# Calculated transverse speed of sound and Poisson's ratio for crystals of three elements

What follows is a table of 18 crystals of three elements. For each, the transverse speed of sound and Poisson's ratio come from calculations with PBEsol, carried out in the unnamed plane-wave code.

<table>
<tr><th>crystal</th><th>structure</th><th>transverse speed of sound (km/s)</th><th>Poisson's ratio</th></tr>
<tr><td>AlFe2Si</td><td>Heusler</td><td>4.577</td><td>0.2574</td></tr>
<tr><td>Zr5Al2C3</td><td>R-3m</td><td>4.328</td><td>0.2044</td></tr>
<tr><td>ZrSn2N4</td><td>R3m</td><td>3.472</td><td>0.3071</td></tr>
<tr><td>Rh2WMo</td><td>P4/mmm</td><td>3.457</td><td>0.2702</td></tr>
<tr><td>Zr6TeSe5</td><td>P-62m</td><td>3.197</td><td>0.2472</td></tr>
<tr><td>CaMnF6</td><td>Fm-3m</td><td>3.066</td><td>0.3251</td></tr>
<tr><td>Ga3As2P</td><td>P3m1</td><td>3.063</td><td>0.2416</td></tr>
<tr><td>ThSiO4</td><td>I4_1/amd</td><td>2.983</td><td>0.3473</td></tr>
<tr><td>RuWMo2</td><td>Heusler</td><td>2.679</td><td>0.3558</td></tr>
<tr><td>ScSbO3</td><td>R3m</td><td>2.641</td><td>0.3241</td></tr>
<tr><td>Ti2CuMo</td><td>P4/mmm</td><td>2.567</td><td>0.3628</td></tr>
<tr><td>Al2NiPt5</td><td>I4/mmm</td><td>2.563</td><td>0.3098</td></tr>
<tr><td>SrZnF4</td><td>Cmc2_1</td><td>2.396</td><td>0.3321</td></tr>
<tr><td>In2BSb3</td><td>Imm2</td><td>2.179</td><td>0.2773</td></tr>
<tr><td>In5SbAs4</td><td>Imm2</td><td>2.113</td><td>0.2934</td></tr>
<tr><td>Fe2CoPb</td><td>F-43m</td><td>2.032</td><td>0.3655</td></tr>
<tr><td>SrGa2Au3</td><td>P6/mmm</td><td>1.609</td><td>0.3545</td></tr>
<tr><td>TlCu7O4</td><td>C2/m</td><td>0.971</td><td>0.4629</td></tr>
</table>

- No crystal here exceeds TlCu7O4 in Poisson's ratio, which reaches 0.4629, and none falls below Zr5Al2C3, at 0.2044.
- There is a general tendency in the table for a higher Poisson's ratio to go along with a lower transverse speed of sound.
- The tendency does not hold everywhere. Compared with In2BSb3, ThSiO4 has a higher Poisson's ratio (0.3473 against 0.2773) but a higher transverse speed of sound (2.983 km/s against 2.179 km/s).
- Of the crystals in the table, 3 contain oxygen. Their mean Poisson's ratio is 0.3781, against 0.3003 for the others.